**Table of formation energy, Drude plasma energy and elastic constant C11: crystals that contain iridium**

The table below lists the formation energy, Drude plasma energy and elastic constant C11 of 9 crystals that contain iridium, calculated at the PBEsol level with VASP 6.6.1.

```
crystal	formation energy (eV/atom)	Drude plasma energy (eV)	C11 (GPa)
Ir2P (antifluorite)	-0.434	7.8	632.53
TaIr3 (Cu3Au type)	-0.692	5.4	581.42
TiIr2W (P4/mmm)	-0.536	6.5	536.84
CuIr (WC type)	0.145	6.1	468.74
AlCo2Ir (P4/mmm)	-0.224	5.2	466.28
AlCuIr2 (P3m1)	-0.129	4.8	435.62
Al3NiIrRu (P3m1)	-0.777	4.7	357.85
SrGa2Ir3 (P6/mmm)	-0.460	5.5	258.49
CaIr2 (cubic Laves)	-0.413	3.6	254.96
```

Of the crystals listed, Ir2P has the highest elastic constant C11 (632.53 GPa) and CaIr2 the lowest (254.96 GPa). The data suggest that the Drude plasma energy is generally higher for crystals with a higher elastic constant C11. Compare TaIr3 with CuIr: elastic constant C11 581.42 GPa against 468.74 GPa, Drude plasma energy 5.4 eV against 6.1 eV. Here the higher elastic constant C11 comes with a lower Drude plasma energy, contrary to the tendency.